For 13 crystals of space group I-4m2 that contain phosphorus, minimum optical phonon frequency and lattice parameter a were calculated with r2SCAN using VASP. The results are listed below.

```json
[
  {"crystal": "In3Sb2P", "min. optical phonon at Γ (cm⁻¹)": 39.9, "a (Å)": 4.4859},
  {"crystal": "GaIn2Sb2P", "min. optical phonon at Γ (cm⁻¹)": 46.3, "a (Å)": 4.3782},
  {"crystal": "In3SbP2", "min. optical phonon at Γ (cm⁻¹)": 46.2, "a (Å)": 4.3299},
  {"crystal": "In3As2P", "min. optical phonon at Γ (cm⁻¹)": 54.0, "a (Å)": 4.2741},
  {"crystal": "Al3Sb2P", "min. optical phonon at Γ (cm⁻¹)": 66.5, "a (Å)": 4.2029},
  {"crystal": "Ga3Sb2P", "min. optical phonon at Γ (cm⁻¹)": 54.5, "a (Å)": 4.1791},
  {"crystal": "Ga2InSbP2", "min. optical phonon at Γ (cm⁻¹)": 62.8, "a (Å)": 4.1170},
  {"crystal": "GaIn2P3", "min. optical phonon at Γ (cm⁻¹)": 66.9, "a (Å)": 4.0586},
  {"crystal": "Al3As2P", "min. optical phonon at Γ (cm⁻¹)": 101.2, "a (Å)": 3.9668},
  {"crystal": "Al2InP3", "min. optical phonon at Γ (cm⁻¹)": 91.0, "a (Å)": 3.9656},
  {"crystal": "Al2GaAs2P", "min. optical phonon at Γ (cm⁻¹)": 93.9, "a (Å)": 3.9652},
  {"crystal": "Al3P2N", "min. optical phonon at Γ (cm⁻¹)": 141.2, "a (Å)": 3.6273},
  {"crystal": "B3AsP2", "min. optical phonon at Γ (cm⁻¹)": 220.8, "a (Å)": 3.2634}
]
```

Lattice parameter a and minimum optical phonon frequency tend to move in opposite directions: where lattice parameter a is larger, minimum optical phonon frequency is usually lower. An exception: GaIn2Sb2P has a lattice parameter a of 4.3782 Å against 4.3299 Å for In3SbP2, so the larger value, but a minimum optical phonon frequency of 46.3 cm⁻¹ against 46.2 cm⁻¹, which is higher.